The table collects the calculated maximum shift of a host atom and outward shift of the neighbours of 19 germanium vacancies, obtained with PBE as implemented in CP2K.

```
crystal	crystal structure	defect	max. shift of a host atom (Å)	mean outward shift of neighbours (Å)
GeTe	R3m	Ge vacancy, cell of 31 atoms	0.150	0.006
Si3Ge	P3m1	Ge vacancy, −1.5% biaxial strain in the (0001) plane, cell of 35 atoms	0.430	-0.346
Ge3N4	Fd-3m	Ge vacancy (4-fold site), cell of 27 atoms	0.303	0.294
ZnGeAs2	I-42d	Ge vacancy, cell of 31 atoms	0.270	-0.270
Ge	diamond	Ge vacancy, cell of 31 atoms	0.343	-0.343
GeBiSbTe4	–	Ge vacancy, sheet, cell of 27 atoms	0.253	-0.075
Ge3C	P3m1	Ge vacancy (site 6 of 6), cell of 31 atoms	2.130	-0.004
Si7Ge8Sn	Pm	Ge vacancy (site 5 of 8), cell of 31 atoms	2.187	-0.632
Si3Ge7	R3m	Ge vacancy (site 1 of 7), cell of 29 atoms	2.291	-0.615
SiGe5N8	Pm	Ge vacancy (site 1 of 5), cell of 27 atoms	0.300	-0.005
Si2GeC	P3m1	Ge vacancy (site 3 of 3), cell of 35 atoms	0.608	-0.538
SiGe	Cm	Ge vacancy (site 1 of 5), cell of 29 atoms	0.393	-0.255
Ge11Pb	P3m1	Ge vacancy (site 5 of 11), cell of 47 atoms	0.491	-0.223
GeAsSe	–	Ge vacancy (site 1 of 2), sheet, cell of 23 atoms	0.940	-0.575
SiGe3	P3m1	Ge vacancy (site 5 of 6), cell of 31 atoms	0.327	-0.284
Ge7Sn	Amm2	Ge vacancy (site 2 of 5), cell of 31 atoms	1.579	-0.461
Ge2Sb2Te5	Cm	Ge vacancy (site 1 of 2), cell of 35 atoms	0.396	-0.024
SiGe4	R-3m	Ge vacancy (site 2 of 4), cell of 29 atoms	0.461	-0.385
Si3Ge4Sn	Pmm2	Ge vacancy (next to 4 Si), cell of 31 atoms	0.256	-0.164
```

In most cases, the outward shift of the neighbours is smaller where the maximum shift of a host atom is larger. Counter to the trend, the Ge vacancy in Ge3C shows an outward shift of the neighbours of -0.004 Å, which is larger than the -0.343 Å found for the Ge vacancy in Ge, even though the Ge vacancy in Ge3C has the larger maximum shift of a host atom (2.130 Å against 0.343 Å). A further exception is given by the Ge vacancy in Ge2Sb2Te5 and the Ge vacancy in ZnGeAs2: the Ge vacancy in Ge2Sb2Te5 has the larger maximum shift of a host atom (0.396 Å against 0.270 Å), yet its outward shift of the neighbours of -0.024 Å is larger than that of the Ge vacancy in ZnGeAs2 (-0.270 Å). The 3 crystals that contain tin have a mean maximum shift of a host atom of 1.341 Å, compared with 0.630 Å for the remaining crystals.